**Density of states near the Fermi level and work function for a set of films that contain hafnium**

Below are the calculated density of states near the Fermi level and work function of 10 films that contain hafnium. All values were obtained with PBE in CP2K. All structures were relaxed with PBEsol before these calculations.

```
crystal            crystal structure                     film  DOS within 0.2 eV of the Fermi level (states/eV per atom)  work function (eV)
HfTi2CN2(110)                 I4/mmm                    8.8 Å                                                       0.30               3.024
HfTi3N2(010)                    Amm2                   13.9 Å                                                       0.68               3.333
HfTiSi2Ge2(110)                 F222                    4.3 Å                                                       0.45               3.563
HfTiSi4(110)                    F222                    4.2 Å                                                       0.46               3.667
Hf3Nb2C5(001)                      –  12 Å, Nb at the surface                                                       0.18               3.727
HfSn(001)                      P2_13                    5.6 Å                                                       0.48               4.001
Hf2SiC(100)                   Pmn2_1                    8.0 Å                                                       0.53               4.010
HfTa3Nb2(010)                      –  14 Å, Hf at the surface                                                       1.41               4.569
Hf3Ni5Pd2Si5(110)                  –  10 Å, Pd at the surface                                                       0.72               4.625
Hf3Ta(10-10)                       –  11 Å, Ta at the surface                                                       1.46               4.920
```

The density of states near the Fermi level ranges from 0.18 states/eV per atom for Hf3Nb2C5(001) to 1.46 states/eV per atom for Hf3Ta(10-10). In most cases, a larger work function goes with a higher density of states near the Fermi level. The tendency does not hold for Hf3Nb2C5(001) and HfTi3N2(010). The work function of Hf3Nb2C5(001) is larger, 3.727 eV against 3.333 eV, but its density of states near the Fermi level, 0.18 states/eV per atom, is lower than that of HfTi3N2(010), 0.68 states/eV per atom. HfTa3Nb2(010) and Hf3Ni5Pd2Si5(110) match closely in work function (4.569 eV, 4.625 eV) but not in density of states near the Fermi level (1.41 states/eV per atom, 0.72 states/eV per atom).